## Transverse speed of sound and maximum zone-centre phonon frequency without LO shift of crystals that contain indium

Below you'll find 6 crystals that contain indium with their transverse speed of sound and maximum zone-centre phonon frequency without LO shift. These are calculated values. The method was MACE-MPA-0, run in MACE 0.3.16.

| crystal | structure | transverse speed of sound (km/s) | max. phonon at Γ, no LO shift (cm⁻¹) |
|---|---|---|---|
| In2S3 | R-3c | 2.2 | 311.14 |
| Y2GaInO6 | P-6m2 | 3.4 | 688.66 |
| Sr2MnInO5F | Pmmm | 3.5 | 757.23 |
| ScInO3 | cubic perovskite | 3.1 | 612.42 |
| Na2CrInO4 | C2/m | 3.6 | 504.42 |
| Sr2YInSe5 | Cmc2_1 | 2.0 | 250.56 |

- Crystals with a higher maximum zone-centre phonon frequency without LO shift mostly have a higher transverse speed of sound as well. It is a tendency, not a strict rule.
- Y2GaInO6 is one case that doesn't fit. Its maximum zone-centre phonon frequency without LO shift of 688.66 cm⁻¹ is higher than the 504.42 cm⁻¹ of Na2CrInO4. Its transverse speed of sound of 3.4 km/s is lower than the 3.6 km/s of Na2CrInO4.
- The highest maximum zone-centre phonon frequency without LO shift belongs to Sr2MnInO5F, with 757.23 cm⁻¹. The lowest belongs to Sr2YInSe5, with 250.56 cm⁻¹.